Table of maximum shift of a host atom and density of states near the Fermi level for point defects in crystals that contain carbon

Below, the maximum shift of a host atom and density of states near the Fermi level are listed for 10 point defects in crystals that contain carbon. These values were obtained from calculations with r2SCAN+rVV10 in the unnamed plane-wave code.

```
crystal	crystal structure	defect	max. shift of a host atom (Å)	DOS within 0.4 eV of the Fermi level (states/eV per atom)
Si4C	C2/m	Si vacancy (site 2 of 4), cell of 29 atoms	0.659	0.10
Zr4HfC2N3	R3m	Zr vacancy (site 1 of 4), cell of 29 atoms	0.130	0.21
Si6GeC5	Pmm2	Ge interstitial, cell of 49 atoms	0.847	0.08
Hf3NbC4	R-3m	Hf vacancy (site 2 of 2), cell of 31 atoms	0.092	0.27
GeSn5C4	R3m	C vacancy (site 1 of 4), cell of 29 atoms	1.293	0.18
Hf5NbC6	P-3m1	Hf vacancy (site 3 of 3), cell of 47 atoms	0.091	0.20
Hf2TaNbC4	C2/m	Hf vacancy (site 3 of 3), cell of 31 atoms	0.084	0.21
Nb2Si3C5	P3m1	C vacancy (site 2 of 5), cell of 39 atoms	0.249	0.34
Si2GeSnC2	P3m1	Ge vacancy (site 1 of 2), cell of 47 atoms	0.482	0.09
WMoC	P2_12_12	C vacancy (next to 4 Mo and 2 W), cell of 23 atoms	0.065	0.50
```

The density of states near the Fermi level and the maximum shift of a host atom broadly run in opposite directions: the crystals with a higher density of states near the Fermi level mostly have a smaller maximum shift of a host atom. An exception is seen with the C vacancy in Nb2Si3C5 and the Hf vacancy in Hf5NbC6: the C vacancy in Nb2Si3C5 has the higher density of states near the Fermi level (0.34 states/eV per atom against 0.20 states/eV per atom), yet its maximum shift of a host atom (0.249 Å) is larger than that of the Hf vacancy in Hf5NbC6 (0.091 Å). The highest density of states near the Fermi level in the table is found for the C vacancy in WMoC (0.50 states/eV per atom), and the lowest for the Ge interstitial in Si6GeC5 (0.08 states/eV per atom). A mean density of states near the Fermi level of 0.12 states/eV per atom is found for the 3 crystals that contain germanium, compared with 0.26 states/eV per atom for the rest.